This table lists the density and mean nearest-neighbour distance of 17 crystals of space group Immm, calculated with LDA in GPAW. The mean atomic mass is not a calculated result. It follows directly from the chemical formula.

| crystal | density (g/cm³) | mean nearest-neighbour distance (Å) | mean atomic mass (u) |
|---|---|---|---|
| Ca2CuO3 | 4.5 | 2.02 | 31.95 |
| TiGeO4 | 4.6 | 1.81 | 30.75 |
| Al2Ni | 4.9 | 2.50 | 37.55 |
| Ca2MgPd2 | 5.0 | 2.77 | 63.46 |
| Si2GeSnO8 | 5.7 | 1.82 | 31.29 |
| Sr2CuO3 | 5.8 | 2.10 | 47.80 |
| Ba2CuO3 | 6.6 | 2.17 | 64.37 |
| TiNb2C3 | 7.2 | 2.17 | 44.95 |
| GaSb | 7.2 | 2.80 | 95.74 |
| MgAg2 | 8.0 | 2.81 | 80.02 |
| VNi2 | 8.7 | 2.46 | 56.11 |
| FeNi4 | 9.5 | 2.42 | 58.12 |
| VPd2 | 10.8 | 2.64 | 87.93 |
| Ta2VC3 | 12.3 | 2.14 | 74.81 |
| NbPt2 | 17.6 | 2.76 | 161.02 |
| VPt2 | 17.6 | 2.65 | 147.03 |
| Pt2Mo | 18.5 | 2.69 | 162.04 |

MgAg2 shows the largest mean nearest-neighbour distance in the set, 2.81 Å, while TiGeO4 shows the smallest, 1.81 Å. A higher mean atomic mass goes, for most of the crystals, with a larger mean nearest-neighbour distance. Ta2VC3 and Al2Ni run against the tendency: with a mean atomic mass of 74.81 u against 37.55 u, Ta2VC3 has the higher mean atomic mass, whereas its mean nearest-neighbour distance, 2.14 Å against 2.50 Å, is smaller. Although their mean atomic mass is almost equal, 63.46 u for Ca2MgPd2 and 64.37 u for Ba2CuO3, the mean nearest-neighbour distance differs markedly: 2.77 Å against 2.17 Å.